For 6 crystals of space group I-4m2, the shear modulus and mean nearest-neighbour distance given here were obtained from calculations with PET-OMAD-S, performed in UPET.

| crystal | shear modulus (GPa) | mean nearest-neighbour distance (Å) |
|---|---|---|
| Cd4HgSeS4 | 15.4 | 2.538 |
| In3SbP2 | 23.3 | 2.606 |
| Zn2CdS3 | 26.9 | 2.360 |
| Ga3BiP2 | 30.1 | 2.435 |
| GaIn2AsP2 | 31.0 | 2.483 |
| B3SbAs2 | 88.6 | 2.113 |

A higher shear modulus is, for the most part, accompanied by a smaller mean nearest-neighbour distance. A counterexample is provided by GaIn2AsP2 and Zn2CdS3. With a shear modulus of 31.0 GPa, GaIn2AsP2 exceeds the 26.9 GPa of Zn2CdS3 in this respect, yet its mean nearest-neighbour distance is larger: 2.483 Å, as opposed to 2.360 Å for Zn2CdS3. Among the crystals in the table, In3SbP2 has the largest mean nearest-neighbour distance, at 2.606 Å, and B3SbAs2 has the smallest mean nearest-neighbour distance, at 2.113 Å.